Density of states near the Fermi level, density and volume per atom calculated for crystals that contain gold

The following table contains calculated values of density of states near the Fermi level, density and volume per atom for 14 crystals that contain gold. The calculations were carried out in SIESTA with WC.

| crystal | DOS within 0.2 eV of the Fermi level (states/eV per atom) | density (g/cm³) | volume per atom (Å³) |
|---|---|---|---|
| InAuPdSb (P3m1) | 0.355 | 10.4 | 21.455 |
| Cu2AuSn (Heusler) | 0.249 | 11.9 | 15.509 |
| CuAuSn2 (Pnnm) | 0.323 | 10.0 | 20.734 |
| K2AlAuI6 (P4/mmm) | 0.096 | 4.7 | 37.444 |
| InAuO (P4/mmm) | 0.340 | 10.5 | 17.323 |
| LiAu (CsCl type) | 0.246 | 11.7 | 14.432 |
| In3Ag2Au (Amm2) | 0.291 | 10.4 | 20.192 |
| Na4MgAu (I422) | 0.389 | 3.1 | 27.734 |
| AuBi3 (P4/mmm) | 0.468 | 11.2 | 30.552 |
| AuPd2Ge (Heusler) | 0.580 | 12.8 | 15.643 |
| AgAu (CsCl type) | 0.288 | 14.7 | 17.208 |
| AlAuSeS (Pmn2_1) | 0.205 | 7.2 | 19.426 |
| NaAuAs (P6_3/mmc) | 0.638 | 7.3 | 22.351 |
| Cu3Au (P-6m2) | 0.308 | 12.1 | 13.267 |

A larger volume per atom mostly goes with a lower density in this table, but not in every case. An exception to this tendency is formed by AuBi3 and AlAuSeS. The volume per atom of AuBi3 is larger (30.552 Å³ against 19.426 Å³), yet its density (11.2 g/cm³) is higher than that of AlAuSeS (7.2 g/cm³).

A larger volume per atom is found for AuBi3 than for AlAuSeS, and still AuBi3 has the higher density. The heavier atoms account for this: an average of 206 u in AuBi3, against 84 u in AlAuSeS. Of all crystals in the table, K2AlAuI6 has the largest volume per atom, 37.444 Å³, while Cu3Au has the smallest volume per atom, 13.267 Å³.